### Crystals of space group P2/m that contain tungsten: density of states near the Fermi level and formation energy

We compute the density of states near the Fermi level and formation energy of 12 crystals of space group P2/m that contain tungsten with PBE, using SIESTA 5.4.2, and collect the results in the table. We derive the mean atomic mass from the formula, not from the calculations.

| crystal | DOS within 0.2 eV of the Fermi level (states/eV per atom) | mean atomic mass (u) | formation energy (eV/atom) |
|---|---|---|---|
| TiVW2 | 1.25 | 116.6 | -0.0340 |
| TiTa2W3 | 0.98 | 160.2 | -0.0428 |
| NbVW2 | 0.80 | 127.9 | -0.0434 |
| TaW | 0.77 | 182.4 | -0.0485 |
| TaVW2 | 0.84 | 149.9 | -0.0571 |
| NbW2Mo | 0.42 | 139.1 | -0.0641 |
| TaWMo2 | 0.41 | 139.2 | -0.0911 |
| WMoN | 0.55 | 97.9 | -0.2999 |
| TiNi2WSi4 | 0.46 | 57.7 | -0.3396 |
| NaCrWS4 | 0.30 | 55.3 | -0.8049 |
| HfTiNbWN4 | 0.45 | 69.9 | -1.3043 |
| Hf2TiWN4 | 0.34 | 80.6 | -1.4628 |

- Of all entries, TiVW2 has the highest density of states near the Fermi level, at 1.25 states/eV per atom, and NaCrWS4 has the lowest, at 0.30 states/eV per atom.
- A higher formation energy tends to go with a higher density of states near the Fermi level in this set.
- An exception is NbW2Mo, whose formation energy of -0.0641 eV/atom is higher than that of WMoN (-0.2999 eV/atom), while its density of states near the Fermi level, 0.42 states/eV per atom, is lower than that of WMoN, 0.55 states/eV per atom.
- The mean density of states near the Fermi level reaches 0.96 states/eV per atom among the 3 crystals that contain vanadium and 0.52 states/eV per atom among the rest.